Density and shear modulus computed for crystals that contain tellurium

Here are 15 crystals that contain tellurium with their density and shear modulus. The values were calculated with rVV10, using the unnamed plane-wave code.

| crystal | structure | density (g/cm³) | shear modulus (GPa) |
|---|---|---|---|
| MoTeSe | Pmn2_1 | 6.7 | 22 |
| MoTeSe | P-3m1 | 7.0 | 28 |
| Pt3TeSe5 | R3 | 9.0 | 30 |
| ScGeSnSbTe5 | P3m1 | 5.8 | 23 |
| TeSe | C2 | 5.5 | 15 |
| GaInGe2Te6 | P312 | 5.7 | 13 |
| TeH3C4 | P2_1/c | 2.8 | 6 |
| SnSb2Te2Se2 | R3m | 5.9 | 21 |
| PbBi2Te2S2 | R-3m | 7.2 | 21 |
| TaMoTe2S2 | P3m1 | 7.2 | 26 |
| ZrTeSe | P6_3mc | 5.7 | 14 |
| WMoTe2S2 | P-6m2 | 7.5 | 29 |
| GeBiSbTe4 | R-3m | 6.5 | 22 |
| TiSn2Te2S4 | C2/m | 4.7 | 16 |
| PTeH2C8F3 | P-1 | 2.6 | 6 |

Of the crystals in the table, Pt3TeSe5 has the highest density (9.0 g/cm³) and PTeH2C8F3 the lowest density (2.6 g/cm³). There is a tendency for a higher shear modulus to go with a higher density. It is a tendency, not a strict rule. Compare ScGeSnSbTe5 with PbBi2Te2S2: the shear modulus is 23 GPa for ScGeSnSbTe5 and 21 GPa for PbBi2Te2S2, so ScGeSnSbTe5 has the higher shear modulus. Even so, its density of 5.8 g/cm³ is lower than the 7.2 g/cm³ of PbBi2Te2S2. The 4 crystals that contain molybdenum have a mean density of 7.1 g/cm³, the others one of 5.6 g/cm³.